## Arsenic-doped crystals that contain phosphorus compared by gap between filled and empty levels and distance to the site's neighbours

Below are 8 arsenic-doped crystals that contain phosphorus. For each, gap between filled and empty levels and distance to the site's neighbours were computed with PBEsol in the unnamed code.

```
crystal     crystal structure                                                              defect  gap between filled and empty levels (eV)  mean distance to neighbours (Å)
AlSiP3                   Pnma                                          As-doped, cell of 40 atoms                                      0.11                            2.356
CuAg2PSe4                 I-4                                          As-doped, cell of 40 atoms                                      0.00                            2.412
Al7GaP8                    Pm                                          As-doped, cell of 32 atoms                                      1.64                            2.436
TaP                    I4_1md                                          As-doped, cell of 36 atoms                                      0.00                            2.563
AlIn5Sb2P4               P3m1                                          As-doped, cell of 36 atoms                                      0.00                            2.588
InP               zinc blende                                          As-doped, cell of 32 atoms                                      0.50                            2.613
In5Sb2P3                 Imm2                                          As-doped, cell of 30 atoms                                      0.00                            2.642
Li3P                 P6_3/mmc  As-doped, +2% biaxial strain in the (0001) plane, cell of 72 atoms                                      0.72                            2.686
```

Distance to the site's neighbours and gap between filled and empty levels show no clear relation in this table. Split the table. The 3 crystals that contain indium average 2.614 Å in distance to the site's neighbours, the remaining ones 2.491 Å. As-doped Li3P has the largest distance to the site's neighbours in the table, 2.686 Å. As-doped AlSiP3 has the smallest distance to the site's neighbours, 2.356 Å.